Using MACE and MACE-MPA-0, we calculated the mean nearest-neighbour distance and transverse speed of sound of 14 crystals that contain cadmium, and the table that follows lists them for each crystal.

| crystal | structure | mean nearest-neighbour distance (Å) | transverse speed of sound (km/s) |
|---|---|---|---|
| YNbCd2O6 | Cc | 2.07 | 1.474 |
| LiCd3 | Cu3Au type | 3.08 | 1.488 |
| GaCd2AgSe4 | I-42m | 2.55 | 1.606 |
| MgZn2CdTe4 | P3m1 | 2.75 | 1.790 |
| Ga4CdSnO8 | F-43m | 2.07 | 1.825 |
| CdPbO3 | cubic perovskite | 2.27 | 1.926 |
| Zn2Cd2HgS5 | R3m | 2.46 | 1.943 |
| Cd2SnO4 | spinel | 2.10 | 2.246 |
| BaSrCd2As4O14 | P1 | 1.85 | 2.323 |
| MgZn2CdO4 | C2 | 2.01 | 2.342 |
| CdSnN2 | R3m | 2.11 | 2.381 |
| VInCd2O6 | C2/m | 2.00 | 3.105 |
| MgTi2CdO6 | R3 | 1.92 | 3.434 |
| ZnCdSi4O10 | Amm2 | 1.75 | 3.947 |

- There is a general tendency in the table for the transverse speed of sound to decrease as the mean nearest-neighbour distance increases.
- You can see an exception in Zn2Cd2HgS5 and YNbCd2O6: Zn2Cd2HgS5 has the larger mean nearest-neighbour distance of the two, 2.46 Å compared with 2.07 Å, and still its transverse speed of sound (1.943 km/s) is higher than that of YNbCd2O6 (1.474 km/s).
- As for the mean nearest-neighbour distance, the two ends of the range are marked by LiCd3 with 3.08 Å and by ZnCdSi4O10 with 1.75 Å.

Keep in mind that these calculations say nothing about whether every crystal here can be made, and some are known only on paper.